This table holds calculated density of states near the Fermi level and mean nearest-neighbour distance for 11 crystals of space group P-6m2 that contain tin. The calculations used LDA and were run in SIESTA. The mean atomic mass column is derived from the formulas, not from the calculations.

| crystal | DOS within 0.2 eV of the Fermi level (states/eV per atom) | mean atomic mass (u) | mean nearest-neighbour distance (Å) |
|---|---|---|---|
| AgAu2Sn | 0.46 | 155.1 | 2.7385 |
| ReSnSe4 | 0.58 | 103.5 | 2.6375 |
| MoSnSe4 | 0.32 | 88.4 | 2.6452 |
| MgSnTeSe | 0.57 | 87.4 | 2.7014 |
| SnSbF | 0.47 | 86.5 | 2.7489 |
| Cu3Sn | 0.34 | 77.3 | 2.5206 |
| InCu6Sn | 0.29 | 76.9 | 2.5564 |
| Ni3Cu3Sn2 | 0.51 | 75.5 | 2.5276 |
| InNi6Sn | 1.02 | 73.2 | 2.4996 |
| NbSnS4 | 0.53 | 56.6 | 2.5322 |
| SiSnN2 | 0.52 | 43.7 | 1.9615 |

Crystals with a larger mean nearest-neighbour distance mostly have a higher mean atomic mass as well. The tendency does not hold for SnSbF and ReSnSe4. With 2.7489 Å against 2.6375 Å, SnSbF has the larger mean nearest-neighbour distance, but its mean atomic mass, 86.5 u, is lower than that of ReSnSe4, 103.5 u. The mean nearest-neighbour distance is largest for SnSbF (2.7489 Å) and smallest for SiSnN2 (1.9615 Å). A pair with almost equal mean nearest-neighbour distance is AgAu2Sn and SnSbF, at 2.7385 Å and 2.7489 Å. Their mean atomic mass differs clearly, at 155.1 u and 86.5 u.